Table of basal-plane lattice thermal conductivity at 300 K and lattice parameter a for crystals of space group R3m

Each row gives basal-plane lattice thermal conductivity at 300 K and lattice parameter a for one of 7 crystals of space group R3m. The numbers were calculated with PBEsol, using GPAW 26.7.0.

\begin{tabular}{lrr}
\hline
crystal & basal-plane lattice thermal conductivity at 300 K (W/(m K)) & a (Å) \\
\hline
GeTe & 4 & 4.156 \\
GaAlAs2 & 36 & 4.023 \\
AlInP2 & 41 & 4.009 \\
ZnBeSe2 & 25 & 3.810 \\
AlBAs2 & 61 & 3.678 \\
B2SbAs & 343 & 3.537 \\
GeSiC2 & 213 & 3.164 \\
\hline
\end{tabular}

- In this table, the lattice parameter a tends to drop as the basal-plane lattice thermal conductivity at 300 K rises.
- GaAlAs2 and ZnBeSe2 go against this tendency. GaAlAs2 has the higher basal-plane lattice thermal conductivity at 300 K (36 W/(m K) against 25 W/(m K)), but its lattice parameter a is larger (4.023 Å against 3.810 Å).
- The basal-plane lattice thermal conductivity at 300 K ranges from 4 W/(m K) for GeTe to 343 W/(m K) for B2SbAs.